### Crystals of space group P3m1 that contain phosphorus: density and lattice parameter a

This table gives calculated density and lattice parameter a for 13 crystals of space group P3m1 that contain phosphorus. The calculations used PET-MAD-S 1.6+D3(BJ) and were run in UPET.

| crystal | density (g/cm³) | a (Å) |
|---|---|---|
| In6As5P | 5.50 | 4.2576 |
| In2AsP | 5.23 | 4.2204 |
| GaInAsP | 5.04 | 4.0483 |
| AlGa2In3P6 | 4.25 | 3.9979 |
| AlGa2SbP2 | 4.26 | 3.9861 |
| AlGaIn2P4 | 4.12 | 3.9855 |
| Al6As5P | 3.54 | 3.9651 |
| Ga6As5P | 5.18 | 3.9474 |
| Ga2AsP | 4.81 | 3.8961 |
| Al5GaP6 | 2.67 | 3.8458 |
| AlGa7P8 | 3.96 | 3.8241 |
| Al2InBP4 | 3.26 | 3.7544 |
| Al2BP3 | 2.51 | 3.6355 |

Ordering the crystals by rising density puts them roughly in order of rising lattice parameter a too. Ga6As5P and AlGa2In3P6 are an exception. Ga6As5P has a higher density than AlGa2In3P6 (5.18 g/cm³ and 4.25 g/cm³), but a smaller lattice parameter a (3.9474 Å and 3.9979 Å). The 8 crystals that contain aluminium have a mean lattice parameter a of 3.8743 Å, the rest one of 4.0740 Å.